The table below covers 19 point defects in crystals that contain tantalum. The change in volume per atom and distance to the site's neighbours in it were calculated with PBEsol, using Quantum ESPRESSO.

| crystal | crystal structure | defect | change in volume (%) | mean distance to neighbours (Å) |
|---|---|---|---|---|
| TaNb4N5 | Amm2 | 25% Zr | 2.3 | 2.28 |
| TaV2 | cubic Laves | Hf-doped, cell of 24 atoms | 0.9 | 2.99 |
| TaNbN2 | Pmm2 | Se-doped, cell of 24 atoms | 5.2 | 2.38 |
| Ta3SbO10 | Pmm2 | 10% F | 5.0 | 1.96 |
| TaNbN | Cm | 16.7% C | 0.6 | 2.15 |
| Li2TaNbO6 | R3 | Mo-doped, cell of 40 atoms | −0.4 | 1.95 |
| TaWMo2P4 | Pmm2 | 12.5% B | −2.6 | 2.40 |
| Ta2NbVO10 | Pm | 5% N | 0.2 | 1.88 |
| KTaO3 | cubic perovskite | 25% Ba | 1.9 | 2.82 |
| TaVC2 | R-3m | 14.3% W | 1.1 | 2.14 |
| Ta2N | CdI2 type | P-doped, cell of 27 atoms | 3.3 | 2.31 |
| TaNb3N4 | Fmm2 | 25% B | 3.9 | 2.25 |
| TaW3Mo2 | Cm | 16.7% Zr | 0.4 | 2.78 |
| Ti2Ta2NbC5 | R3m | 20% N | −0.8 | 2.22 |
| TaInS2 | P-6m2 | O-doped, cell of 36 atoms | −1.2 | 2.09 |
| Ta | bcc | Nb-doped, cell of 32 atoms | 0.0 | 2.83 |
| TaC | rock salt | Sc-doped, cell of 54 atoms | 0.2 | 2.25 |
| Ta2O5 | Cmmm | 20% N | 2.3 | 2.07 |
| Ta2Ni | I4/mcm | Fe-doped, cell of 24 atoms | −0.1 | 2.56 |

Distance to the site's neighbours and change in volume per atom don't seem to be connected in any clear way for these crystals. So two crystals can match in distance to the site's neighbours and still differ in change in volume per atom: TaNb3N4 with 25% B and Ti2Ta2NbC5 with 20% N have 2.25 Å and 2.22 Å, but 3.9 % and −0.8 %. The distance to the site's neighbours spans from 1.88 Å for Ta2NbVO10 with 5% N up to 2.99 Å for Hf-doped TaV2.